We calculated effective hole mass and minimum direct gap for 7 crystals of space group I-4m2. The method was PBE and the program was GPAW. The results are collected in the table below. A different method, PBEsol, was used to relax the structures first. The mean atomic mass follows from the formula alone. No calculation of the crystal is needed for it.

| crystal | hole mass (mₑ) | minimum direct gap (eV) | mean atomic mass (u) |
|---|---|---|---|
| YNbO4 | 2.848 | 2.426 | 41.0 |
| ZrHfSiGeO8 | 2.689 | 5.006 | 41.5 |
| HfSi2SnO8 | 2.283 | 2.984 | 40.1 |
| Al3AsP2 | 0.313 | 1.860 | 36.3 |
| Ga3AsP2 | 0.177 | 1.410 | 57.7 |
| Al2GaSb3 | 0.129 | 0.766 | 81.5 |
| In3AsP2 | 0.067 | 0.306 | 80.2 |

The effective hole mass is largest for YNbO4 (2.848 mₑ) and smallest for In3AsP2 (0.067 mₑ). Compare the columns for effective hole mass and minimum direct gap. Where the effective hole mass is larger, the minimum direct gap is mostly larger too. Not every pair fits. Compare YNbO4 (effective hole mass 2.848 mₑ, minimum direct gap 2.426 eV) with ZrHfSiGeO8 (effective hole mass 2.689 mₑ, minimum direct gap 5.006 eV). The effective hole mass is larger for YNbO4, and yet the minimum direct gap is smaller.